**Calculated band gap and effective electron mass for crystals that contain lead**

Below are band gap and effective electron mass of 14 crystals that contain lead. None of the values is measured. They were computed in VASP 6.6.1 with rev-vdW-DF2.

| crystal | structure | band gap (eV) | electron mass (mₑ) |
|---|---|---|---|
| PbSe | I4/mmm | 0.338 | 0.121 |
| SnPbTeS | Amm2 | 0.429 | 0.134 |
| Pb4Bi4Te5Se5 | Pm | 0.507 | 0.148 |
| SnPb2O3 | P2_1/m | 0.522 | 0.320 |
| CdPbSeS | P6_3mc | 1.008 | 0.292 |
| MgPbS2 | P3m1 | 1.096 | 0.491 |
| CdPbO2 | P4/nmm | 1.206 | 0.512 |
| Sn3PbO4 | Cm | 1.365 | 0.305 |
| PbO | Cmce | 1.690 | 0.275 |
| SnPbI4 | P2/m | 1.847 | 0.305 |
| SnPbBr4 | C2/m | 2.048 | 0.421 |
| CaPb2I6 | P3m1 | 2.294 | 0.344 |
| ScTaPb2O6 | Pmm2 | 2.555 | 0.329 |
| BaPbC2S2N2Cl2 | Pm | 2.815 | 0.834 |

At the top of the band gap range is BaPbC2S2N2Cl2, with 2.815 eV. At the bottom is PbSe, with 0.338 eV. The effective electron mass and the band gap tend to rise together. Crystals with a larger effective electron mass mostly have a larger band gap. Not every pair fits. For SnPb2O3, the effective electron mass is 0.320 mₑ, larger than the 0.275 mₑ of PbO. Its band gap of 0.522 eV is smaller than the 1.690 eV of PbO. Split the table by whether the crystals contain selenium. The 3 that do average 0.618 eV in band gap. The rest average 1.624 eV.